Given below are lattice parameter a and formation energy of 9 crystals of the Cu3Au type, as calculated with rSCAN using VASP.

```
crystal,a (Å),formation energy (eV/atom)
InFe3,3.81,0.1393
CoPd3,3.83,0.0475
Zn3Au,3.90,-0.1206
Ag3Au,4.10,-0.0577
Al3Pb,4.38,0.3683
Mg3Sb,4.47,-0.1908
Mg3Bi,4.59,-0.1092
AuSn3,4.61,0.1905
AlPb3,4.85,0.2030
```

Knowing the formation energy of a crystal here says little about its lattice parameter a. The lattice parameter a ranges from 3.81 Å for InFe3 to 4.85 Å for AlPb3.